**Calculated density and volume per atom for crystals of space group Pm-3m**

The table below lists the density and volume per atom of 8 crystals of space group Pm-3m, which I calculated with revPBE in VASP. Mean atomic masses are taken from the formulas, not from the calculations.

```json
[
  {"crystal": "Pb", "density (g/cm³)": 9.74, "volume per atom (Å³)": 35.34, "mean atomic mass (u)": 207.20},
  {"crystal": "Pt", "density (g/cm³)": 17.74, "volume per atom (Å³)": 18.26, "mean atomic mass (u)": 195.08},
  {"crystal": "Hf", "density (g/cm³)": 11.71, "volume per atom (Å³)": 25.32, "mean atomic mass (u)": 178.49},
  {"crystal": "Sb", "density (g/cm³)": 6.65, "volume per atom (Å³)": 30.40, "mean atomic mass (u)": 121.76},
  {"crystal": "Rh", "density (g/cm³)": 10.31, "volume per atom (Å³)": 16.58, "mean atomic mass (u)": 102.91},
  {"crystal": "Rb", "density (g/cm³)": 1.32, "volume per atom (Å³)": 107.73, "mean atomic mass (u)": 85.47},
  {"crystal": "Ti3AlC", "density (g/cm³)": 4.09, "volume per atom (Å³)": 14.82, "mean atomic mass (u)": 36.52},
  {"crystal": "Si", "density (g/cm³)": 2.85, "volume per atom (Å³)": 16.36, "mean atomic mass (u)": 28.09}
]
```

No crystal in the table exceeds Pt in density (17.74 g/cm³), and none falls below Rb (1.32 g/cm³). In general, a higher density goes with a higher mean atomic mass in this set, with some exceptions. I find that Hf and Pb break the tendency. Hf has the higher density (11.71 g/cm³ to 9.74 g/cm³), while its mean atomic mass, 178.49 u, is lower than that of Pb, 207.20 u. Although the atoms of Pb are heavier, it is less dense than Hf because they take up more room, 35.34 Å³ per atom against 25.32 Å³.

revPBE usually gives volumes slightly larger than measured, and so densities slightly too low.